### Crystals of three elements: formation energy, mean nearest-neighbour distance and density

For 13 crystals of three elements, the formation energy, mean nearest-neighbour distance and density were calculated with PBEsol. The calculations were done in VASP. The table shows the results.

\begin{tabular}{lrrrr}
\hline
crystal & structure & formation energy (eV/atom) & mean nearest-neighbour distance (Å) & density (g/cm³) \\
\hline
Fe2CoPd3 & Amm2 & 0.0646 & 2.573 & 10.370 \\
Fe6AuSn4 & R-3m & 0.1129 & 2.546 & 9.804 \\
ZrRuN2 & C2/m & -0.9389 & 2.136 & 8.807 \\
Nb2CN & P4/mmm & -0.9361 & 2.205 & 8.187 \\
YTaO4 & P2\_1 & -3.3125 & 2.036 & 7.880 \\
MnAl2Mo3 & P4mm & -0.1460 & 2.591 & 7.693 \\
HfWO5 & C2/m & -2.7813 & 1.892 & 7.473 \\
LuAlB4 & Cmmm & -0.5197 & 1.952 & 7.034 \\
CaRuO3 & I4/mcm & -1.8948 & 2.028 & 5.562 \\
ZrTeO5 & Amm2 & -1.8920 & 1.920 & 4.899 \\
ScAlSe3 & P6\_3/mmc & -1.1111 & 2.541 & 4.393 \\
WMo2S9 & P-3m1 & -0.0273 & 2.309 & 3.695 \\
TiSiO4 & P6\_3 & -2.9624 & 1.655 & 1.880 \\
\hline
\end{tabular}

Of all crystals in the table, Fe6AuSn4 has the highest formation energy, at 0.1129 eV/atom. YTaO4 has the lowest formation energy, at -3.3125 eV/atom. When the formation energy is higher, the mean nearest-neighbour distance is usually larger too.

Comparing LuAlB4 and ScAlSe3 shows an exception. The formation energy is higher for LuAlB4 (-0.5197 eV/atom) than for ScAlSe3 (-1.1111 eV/atom). The mean nearest-neighbour distance, however, is smaller for LuAlB4 (1.952 Å) than for ScAlSe3 (2.541 Å). The 5 crystals that contain oxygen have a mean formation energy of -2.5686 eV/atom. The other crystals have a mean formation energy of -0.4377 eV/atom.